The following 8 crystals that contain oxygen were calculated with PET-MAD-S 1.6 in UPET 0.3.1, and the table gives their elastic constant C11, elastic constant C12 and density.

| crystal | C11 (GPa) | C12 (GPa) | density (g/cm³) |
|---|---|---|---|
| Ga2O3 (R-3c) | 396 | 176.9 | 6.4 |
| GaInO3 (P6_3/mmc) | 295 | 151.3 | 6.7 |
| Sr2ZrHfO6 (P4/mmm) | 288 | 128.8 | 6.4 |
| Au2O (Pn-3m) | 107 | 106.5 | 12.9 |
| SrMoO3 (cubic perovskite) | 311 | 103.2 | 6.1 |
| GaHgO2 (P6_3/mmc) | 240 | 94.4 | 9.7 |
| Bi2SO2 (I4/mmm) | 173 | 73.8 | 9.1 |
| Ba2HfPbO6 (P4/mmm) | 285 | 68.4 | 8.3 |

Crystals with a higher density tend to have a lower elastic constant C11, though not in every case. The tendency does not hold for Ga2O3 compared with SrMoO3. With a higher density (6.4 g/cm³, against 6.1 g/cm³ for SrMoO3), Ga2O3 has a higher elastic constant C11, 396 GPa against 311 GPa. The density ranges from 6.1 g/cm³ for SrMoO3 to 12.9 g/cm³ for Au2O.